Calculated Young's modulus, volume per atom and longitudinal speed of sound for crystals of space group Cmcm

The following table gives Young's modulus, volume per atom and longitudinal speed of sound for 12 crystals of space group Cmcm, as calculated by LAMMPS at the rigid-ion Morse level.

```
crystal	Young's modulus (GPa)	volume per atom (Å³)	longitudinal speed of sound (km/s)
MgGe2O5	226	10.8	7.874
BaCaZr2O6	233	14.0	7.298
MgZr2O5	180	13.8	7.665
BaSrZrO4	148	16.5	5.907
Sc2SnO5	186	13.4	7.651
ZnGe2O5	232	10.6	7.401
Al2SnO5	221	10.8	7.895
BaSr2O3	84	18.4	4.482
Li4SiO4	118	9.2	8.644
Li4SnO4	98	10.5	6.277
ZrAl2O5	203	11.2	8.509
Ba2SrO3	75	19.6	4.129
```

The data show a general tendency for longitudinal speed of sound to fall as volume per atom rises. One exception: volume per atom is 13.8 Å³ for MgZr2O5 and 10.5 Å³ for Li4SnO4, while longitudinal speed of sound is 7.665 km/s for MgZr2O5 and 6.277 km/s for Li4SnO4, so the longitudinal speed of sound of MgZr2O5 is higher despite its larger volume per atom. For the 3 entries that contain strontium, the mean volume per atom is 18.2 Å³. It is 11.6 Å³ for all other entries. The largest value of volume per atom belongs to Ba2SrO3 (19.6 Å³), the smallest to Li4SiO4 (9.2 Å³).